### Crystals of three elements: volumes per atom

Below are volumes per atom of 11 crystals of three elements. The values come from MACE-MPA-0 calculations run in MACE. Mean atomic mass follows directly from composition and needs no calculation.

<table>
<tr><th>crystal</th><th>volume per atom (Å³)</th><th>mean atomic mass (u)</th></tr>
<tr><td>Na7Pt4Sb (R3)</td><td>26.557</td><td>89</td></tr>
<tr><td>Hg2TeSe (R-3m)</td><td>27.076</td><td>152</td></tr>
<tr><td>Hf5Se3S (Cm)</td><td>21.258</td><td>129</td></tr>
<tr><td>CoP2O6 (C2/c)</td><td>11.961</td><td>24</td></tr>
<tr><td>Co2NiCu (Cm)</td><td>11.198</td><td>60</td></tr>
<tr><td>Al4InPb (P2/m)</td><td>21.612</td><td>72</td></tr>
<tr><td>Cd2As2O7 (C2/m)</td><td>14.531</td><td>44</td></tr>
<tr><td>NbRuO4 (Pmn2_1)</td><td>11.754</td><td>43</td></tr>
<tr><td>EuPd2Si2 (I4/mmm)</td><td>18.133</td><td>84</td></tr>
<tr><td>Mn3Co3Sn2 (P-4m2)</td><td>14.024</td><td>72</td></tr>
<tr><td>Na2SeO4 (Fddd)</td><td>14.681</td><td>27</td></tr>
</table>

The largest volume per atom in the table belongs to Hg2TeSe (27.076 Å³), the smallest to Co2NiCu (11.198 Å³). A larger volume per atom generally goes with a higher mean atomic mass, though not in every case. Na2SeO4 and Co2NiCu go against this tendency. Na2SeO4 has the larger volume per atom (14.681 Å³ against 11.198 Å³), yet its mean atomic mass is lower: 27 u against 60 u. Na7Pt4Sb and Hg2TeSe have nearly the same volume per atom (26.557 Å³, 27.076 Å³) but clearly different mean atomic mass (89 u, 152 u). For the 3 crystals that contain cobalt, the mean volume per atom comes to 12.394 Å³. The other crystals give 19.450 Å³.